Here are 8 crystals that contain phosphorus. We calculated their shear modulus, mean nearest-neighbour distance and elastic constant C11 with PBE+D3(BJ), using CP2K.

| crystal | shear modulus (GPa) | mean nearest-neighbour distance (Å) | C11 (GPa) |
|---|---|---|---|
| CdSnBiP (R3m) | 12 | 2.634 | 77.1 |
| GaInAsP (R3m) | 36 | 2.484 | 118.7 |
| Al4As3P (P-4m2) | 43 | 2.425 | 142.3 |
| Al3As2P (P3m1) | 44 | 2.407 | 143.9 |
| Al3AsP2 (P3m1) | 46 | 2.375 | 153.1 |
| BPO4 (I-4) | 65 | 1.486 | 154.5 |
| Al2GaP3 (P3m1) | 50 | 2.361 | 162.8 |
| B4PN3 (P-43m) | 272 | 1.661 | 578.7 |

Put the shear modulus next to the mean nearest-neighbour distance. Mostly, when one goes up, the other goes down. But look at B4PN3 and BPO4. B4PN3 has the higher shear modulus, 272 GPa against 65 GPa. Yet its mean nearest-neighbour distance is larger: 1.661 Å against 1.486 Å. The mean nearest-neighbour distance runs from 1.486 Å for BPO4 up to 2.634 Å for CdSnBiP.